Table of change in volume per atom and distance to the site's neighbours for phosphorus-doped crystals

Below are change in volume per atom and distance to the site's neighbours for 9 phosphorus-doped crystals. They come from calculations with r2SCAN, carried out in VASP.

| crystal | crystal structure | defect | change in volume (%) | mean distance to neighbours (Å) |
|---|---|---|---|---|
| GaInTe2 | I4/mcm | P-doped, cell of 32 atoms | -3.313 | 2.374 |
| Sn3Te2Se | P-3m1 | P-doped, cell of 24 atoms | -2.010 | 2.887 |
| CdTe | wurtzite | P-doped, cell of 36 atoms | -1.927 | 2.516 |
| LiAlGe | half-Heusler | P-doped, cell of 48 atoms | -0.791 | 2.577 |
| SiGe3 | P-6m2 | P-doped, cell of 32 atoms | -0.590 | 2.388 |
| Si5Ge | Cmc2_1 | P-doped, cell of 36 atoms | -0.369 | 2.358 |
| SiGe5 | P3m1 | P-doped, cell of 36 atoms | 0.253 | 2.432 |
| KPt2S3 | R-3m | P-doped, cell of 24 atoms | 0.561 | 2.287 |
| WC | WC type | P-doped, cell of 36 atoms | 2.220 | 2.308 |

Broadly, a larger change in volume per atom comes with a smaller distance to the site's neighbours in this table, although the pattern is not strict. For P-doped LiAlGe and P-doped GaInTe2 the order is different: P-doped LiAlGe has the larger change in volume per atom (-0.791 % versus -3.313 %), while its distance to the site's neighbours (2.577 Å) is larger than that of P-doped GaInTe2 (2.374 Å). The distance to the site's neighbours is largest for P-doped Sn3Te2Se, with 2.887 Å, and smallest for P-doped KPt2S3, with 2.287 Å. The mean distance to the site's neighbours is 2.592 Å for the 3 crystals that contain tellurium and 2.392 Å for the rest.